All values in the table are calculated. They cover the density of states near the Fermi level, lattice parameter c, maximum zone-centre phonon frequency without LO shift and volume per atom of 11 crystals of the NiAs type and come from PBEsol runs in Quantum ESPRESSO.

\begin{tabular}{lrrrr}
\hline
crystal & DOS within 0.2 eV of the Fermi level (states/eV per atom) & c (Å) & max. phonon at Γ, no LO shift (cm⁻¹) & volume per atom (Å³) \\
\hline
NiB & 0.551 & 3.451 & 1002.46 & 8.33 \\
NbS & 0.652 & 6.597 & 398.79 & 15.10 \\
AlRh & 0.664 & 7.843 & 370.99 & 13.78 \\
CoAs & 0.622 & 4.950 & 330.51 & 13.27 \\
VAs & 0.662 & 6.532 & 310.38 & 14.68 \\
AlAg & 0.288 & 8.803 & 280.22 & 16.23 \\
CoSb & 0.649 & 5.122 & 276.59 & 16.26 \\
PdS & 0.501 & 5.658 & 223.94 & 15.79 \\
CoBi & 0.879 & 5.248 & 223.52 & 18.12 \\
MnSe & 0.738 & 5.703 & 198.66 & 17.50 \\
PtSn & 0.365 & 5.438 & 191.68 & 19.98 \\
\hline
\end{tabular}

On the whole, the maximum zone-centre phonon frequency without LO shift is lower where the volume per atom is larger. Not every pair fits. NbS has a volume per atom of 15.10 Å³ and CoAs one of 13.27 Å³, yet the maximum zone-centre phonon frequency without LO shift of NbS (398.79 cm⁻¹) is higher than that of CoAs (330.51 cm⁻¹).